### Net spin moment per atom and density of states near the Fermi level across crystals that contain cobalt

For 14 crystals that contain cobalt I calculated the net spin moment per atom and density of states near the Fermi level with WC, using FLEUR, and collected the results below. The crystal structures were relaxed with PBEsol beforehand.

| crystal | net moment per atom (μB) | DOS within 0.2 eV of the Fermi level (states/eV per atom) |
|---|---|---|
| MnCo2 (cubic Laves) | 2.187 | 1.145 |
| Fe3Co3Ni2 (Pmmm) | 1.675 | 1.024 |
| FeCoPd (I4mm) | 1.583 | 0.842 |
| Fe2Co3Ni3 (R-3m) | 1.513 | 1.405 |
| Fe2CoPd3 (Amm2) | 1.419 | 0.985 |
| Co3Rh2 (Fmmm) | 1.192 | 1.569 |
| Co3Cu (P4/mmm) | 1.173 | 1.091 |
| Al2Co2Cu (I4/mmm) | 0.452 | 0.774 |
| CoW5 (Cmmm) | 0.272 | 0.896 |
| AlCo (NiAs type) | 0.243 | 0.837 |
| Co3Mo (P6_3/mmc) | 0.190 | 0.820 |
| Al2CoAg (P4/mmm) | 0.125 | 0.333 |
| CoNiGe2 (P4/mmm) | 0.107 | 0.709 |
| Al2CoRh (P4/mmm) | 0.050 | 0.354 |

The highest density of states near the Fermi level belongs to Co3Rh2 (1.569 states/eV per atom), the lowest to Al2CoAg (0.333 states/eV per atom). On the whole, net spin moment per atom goes up with density of states near the Fermi level: where the density of states near the Fermi level is higher, the net spin moment per atom tends to be larger too. Compare Co3Rh2 and Fe3Co3Ni2: Co3Rh2 has a density of states near the Fermi level of 1.569 states/eV per atom and Fe3Co3Ni2 one of 1.024 states/eV per atom, so Co3Rh2 has the higher density of states near the Fermi level. Its net spin moment per atom is smaller, though: 1.192 μB for Co3Rh2, 1.675 μB for Fe3Co3Ni2. For the 4 crystals that contain aluminium, the density of states near the Fermi level averages 0.575 states/eV per atom. The others average 1.049 states/eV per atom. FeCoPd and AlCo are close in density of states near the Fermi level, 0.842 states/eV per atom against 0.837 states/eV per atom. In net spin moment per atom they sit well apart, 1.583 μB against 0.243 μB.